**Results for density and mean nearest-neighbour distance of crystals of four elements**

In the table that follows, 11 crystals of four elements are listed together with their density and mean nearest-neighbour distance, as calculated with PBE in VASP.

```
crystal      structure  density (g/cm³)  mean nearest-neighbour distance (Å)
KZrCuS3           Cmcm            3.630                                2.504
Al2Ga3In3P8       P3m1            3.880                                2.426
CuAgGeS3            Cm            4.526                                2.308
Li2NbSbO6          R-3            4.994                                1.987
Ga4Sb2AsP           P1            5.027                                2.492
NaLiSn4As4        P2/m            5.212                                2.770
Ni2PdRuSi8      P4/mmm            5.246                                2.388
AlGa3Bi2P2        Amm2            5.601                                2.525
Al3InNi2Cu2       I4mm            6.688                                2.540
Ni3Sn2PCl          R3m            6.710                                2.335
ZnCdCu8O10        R-3m            7.008                                2.140
```

Within this set of crystals, the density shows no evident dependence on the mean nearest-neighbour distance. The crystals CuAgGeS3 and Ni3Sn2PCl have nearly the same mean nearest-neighbour distance (2.308 Å and 2.335 Å), yet their densities differ clearly (4.526 g/cm³ and 6.710 g/cm³).